Numerical results for crystals that contain titanium: transverse speed of sound, density, Poisson's ratio and longitudinal speed of sound

This table contains 7 crystals that contain titanium. For each, the transverse speed of sound, density, Poisson's ratio and longitudinal speed of sound were calculated with RPBE in SIESTA 5.4.2.

```
crystal            structure  transverse speed of sound (km/s)  density (g/cm³)  Poisson's ratio  longitudinal speed of sound (km/s)
TiMoN2                 P-3m1                               5.4             7.09            0.218                                 8.9
SrTiO3      cubic perovskite                               4.6             4.88            0.222                                 7.7
BaSrHfTiO6             F-43m                               3.8             6.55            0.236                                 6.5
TiCdSO2               P4/mmm                               3.5             4.87            0.269                                 6.2
TiNbCl6                Fm-3m                               3.2             2.56            0.278                                 5.7
TiAlRu2              Heusler                               3.4             7.99            0.297                                 6.3
TiC              zinc blende                               3.3             3.69            0.383                                 7.7
```

Across the table, the Poisson's ratio mostly decreases as the transverse speed of sound increases. TiAlRu2 and TiNbCl6 depart from this tendency. The transverse speed of sound of TiAlRu2 is higher (3.4 km/s against 3.2 km/s), but its Poisson's ratio is higher (0.297 against 0.278). TiMoN2 shows the highest transverse speed of sound in the table, 5.4 km/s. The lowest transverse speed of sound, 3.2 km/s, belongs to TiNbCl6.